The table covers 9 sheets that contain selenium. Each row gives the energy above the bulk, mean nearest-neighbour distance and layer spacing as calculated with PBE+D3(BJ) in GPAW 26.7.0.

| crystal | form | energy above the bulk (J/m²) | mean nearest-neighbour distance (Å) | layer spacing (Å) |
|---|---|---|---|---|
| Bi4Te5Se | 2 layers | 0.44 | 3.03 | 10.0771 |
| BiAsTe2Se | 3 layers | 0.48 | 2.91 | 9.6730 |
| In2Sb2Te3Se3 | 2 layers | 0.42 | 2.82 | 9.6440 |
| Y2Se3 | 2 layers | 0.34 | 2.79 | 9.4877 |
| In6Se5S | 2 layers | 0.31 | 2.62 | 8.2910 |
| NbBiSe2S2 | 3 layers | 0.43 | 2.52 | 5.7372 |
| PtSe2 | 4 layers | 0.74 | 2.52 | 4.8766 |
| Ga4Te2SeS | 2 layers | 0.31 | 2.48 | 8.1600 |
| TaWSe2S2 | 2 layers | 0.60 | 2.47 | 6.2431 |

The extremes of the mean nearest-neighbour distance are Bi4Te5Se at 3.03 Å and TaWSe2S2 at 2.47 Å. There is a tendency for the layer spacing to be larger where the mean nearest-neighbour distance is larger. An exception to this is PtSe2 compared with TaWSe2S2. Its mean nearest-neighbour distance is larger (2.52 Å against 2.47 Å), and still its layer spacing (4.8766 Å) is smaller than that of TaWSe2S2 (6.2431 Å).